**Crystals of space group R3m that contain sulfur: maximum zone-centre phonon frequency without LO shift, elastic constant C13 and elastic constant C33**

Calculations with rev-vdW-DF2 in VASP gave maximum zone-centre phonon frequency without LO shift, elastic constant C13 and elastic constant C33 for 6 crystals of space group R3m that contain sulfur. The results are listed below.

| crystal | max. phonon at Γ, no LO shift (cm⁻¹) | C13 (GPa) | C33 (GPa) |
|---|---|---|---|
| BiSbS3 | 268 | 20.04 | 38 |
| GeSnTeS | 195 | 25.03 | 42 |
| ZnSnS2 | 339 | 9.60 | 29 |
| HgSnS2 | 293 | 21.67 | 96 |
| ZnSnSeS | 323 | 11.49 | 29 |
| HgPbS2 | 297 | 26.68 | 99 |

Where the elastic constant C33 is higher, the elastic constant C13 is mostly higher too. HgSnS2 does not follow this. Its elastic constant C33 is higher than that of GeSnTeS, 96 GPa against 42 GPa. Yet its elastic constant C13 is lower: 21.67 GPa against 25.03 GPa.